# Results for crystals that contain lanthanum: mean nearest-neighbour distance, band gap and density

Here the calculated mean nearest-neighbour distance, band gap and density are shown for 11 crystals that contain lanthanum. The values come from PBEsol+D3 calculations carried out in SIESTA. The mean atomic mass in the table is not a result of the calculations. It follows directly from the chemical formula.

```
crystal      structure  mean nearest-neighbour distance (Å)  band gap (eV)  density (g/cm³)  mean atomic mass (u)
LaB2ClO4           P-1                                 1.66            4.6             4.15                 32.50
La2B4BrClO8         P1                                 1.67            4.1             4.42                 35.28
LaClO           P4/nmm                                 2.60            3.9             5.64                 63.45
La2O3            P-3m1                                 2.42            3.8             6.84                 65.16
LaB2BrO4           P-1                                 1.68            3.7             4.67                 38.05
La2SO2           P-3m1                                 2.52            3.0             5.95                 68.38
LaAuO2            R-3m                                 2.11            2.7             8.09                 91.97
KLaSn2O6         I-42m                                 2.17            1.4             6.34                 51.14
KLaSn2O6        P4/mmm                                 2.20            1.1             6.26                 51.14
LaTeCl          P4/nmm                                 3.07            0.4             6.12                100.65
La2AsN          P4/mmm                                 2.86            0.0             6.51                 91.69
```

In this table, a higher density mostly goes along with a higher mean atomic mass. One exception is La2O3 compared with LaTeCl: its density is higher, 6.84 g/cm³ against 6.12 g/cm³, but its mean atomic mass of 65.16 u is lower than the 100.65 u of LaTeCl. That LaTeCl is less dense than La2O3 while having heavier atoms follows from the space they occupy. The volume per atom is 27.327 Å³ for LaTeCl and 15.821 Å³ for La2O3, and because density is mean atomic mass over volume per atom, the larger volume makes LaTeCl the less dense one. Of the crystals in the table, LaAuO2 has the highest density, at 8.09 g/cm³, and LaB2ClO4 has the lowest, at 4.15 g/cm³. Taken together, the 3 crystals in the table that contain boron have a mean density of 4.41 g/cm³. For the other crystals, the mean is 6.47 g/cm³.